The table below lists the Young's modulus and lattice parameter a of 7 crystals with the spinel structure, calculated with PBE in Quantum ESPRESSO.

| crystal | Young's modulus (GPa) | a (Å) |
|---|---|---|
| ZnAl2O4 | 255.0 | 8.181 |
| ZnGa2O4 | 199.6 | 8.449 |
| CdAl2O4 | 179.1 | 8.482 |
| ZnIn2O4 | 152.2 | 9.030 |
| Sc2CdO4 | 148.9 | 9.069 |
| In2CdO4 | 119.1 | 9.304 |
| Al2CdTe4 | 48.8 | 11.906 |

Sorted by Young's modulus, the crystals stand in exactly the reverse order of a sorting by lattice parameter a, without exception. The lattice parameter a rises steadily along ZnAl2O4 8.181 Å, ZnGa2O4 8.449 Å, ZnIn2O4 9.030 Å, where a single element is replaced by the next one down its group.